Listed below are 17 point defects in crystals that contain niobium together with their change in volume per atom and distance to the site's neighbours. These quantities were computed at the MACE-MPA-0 level, and MACE 0.3.16 was used for all calculations.

| crystal | crystal structure | defect | change in volume (%) | mean distance to neighbours (Å) |
|---|---|---|---|---|
| NbVO5 | Cc | 5% N | 0.13 | 1.92 |
| NbVMoO8 | Cm | 12.5% F | 2.69 | 2.15 |
| NbVO4 | P-42_1m | 12.5% H | 3.93 | 2.22 |
| Ta2NbN3 | P-62m | Sb-doped, cell of 36 atoms | 1.21 | 2.26 |
| Nb4CN2 | I-4m2 | O-doped, cell of 35 atoms | -0.02 | 2.26 |
| Hf3TaNb2N6 | P3m1 | Zr-doped, cell of 48 atoms | 0.13 | 2.27 |
| TaNbC2 | R-3m | N-doped, cell of 28 atoms | -0.17 | 2.30 |
| ZrNb3C4 | R-3m | N-doped, cell of 32 atoms | -0.22 | 2.30 |
| Ti2NbN3 | I4/mmm | Bi-doped, cell of 30 atoms | 4.33 | 2.32 |
| Nb2CN | Imm2 | 25% S | 4.63 | 2.40 |
| HfNbO4 | P-4m2 | Bi-doped, cell of 24 atoms | 4.56 | 2.43 |
| NbAlCo2 | Heusler | Ga-doped, cell of 32 atoms | 0.13 | 2.59 |
| LaNbO4 | I4_1/a | Sr-doped, cell of 24 atoms | 1.69 | 2.61 |
| Ti3NbSi8 | Amm2 | 3.12% As | 0.42 | 2.63 |
| Nb2AsC | P6_3/mmc | P-doped, cell of 32 atoms | -0.76 | 2.66 |
| Nb | bcc | 6.25% V | -1.52 | 2.83 |
| NbCr2 | cubic Laves | Zr-doped, cell of 24 atoms | 1.02 | 2.95 |

The smallest change in volume per atom is obtained for Nb with 6.25% V, with -1.52 %, and the largest for Nb2CN with 25% S, with 4.63 %. The distance to the site's neighbours does not vary in any systematic way with the change in volume per atom for these crystals.